The data cover 9 crystals that contain oxygen. Their net spin moments per atom were computed in VASP at the r2SCAN level. The crystal structures had been relaxed with PBE before these calculations. The column with the mean atomic mass comes from the formula alone.

| crystal | structure | mean atomic mass (u) | net moment per atom (μB) |
|---|---|---|---|
| CoO | rock salt | 37.5 | 1.500 |
| DyH3O3 | P6_3/m | 30.5 | 0.714 |
| NbCrO4 | Cmcm | 34.8 | 0.500 |
| TaV4FeO12 | Cmmm | 35.1 | 0.413 |
| TiFe3O6 | R3 | 31.1 | 0.402 |
| Ba2ZrRuO6 | C2/m | 56.3 | 0.200 |
| VWO5 | Pmn2_1 | 45.0 | 0.142 |
| CdCoO2 | Pmmm | 50.8 | 0.000 |
| YCrO3 | R-3c | 37.8 | 0.000 |

Crystals with a larger net spin moment per atom mostly have a lower mean atomic mass. This is a tendency, and exceptions occur. Against the trend, the mean atomic mass of CoO is higher than that of TiFe3O6, at 37.5 u against 31.1 u. This holds although the net spin moment per atom of CoO is larger, at 1.500 μB against 0.402 μB.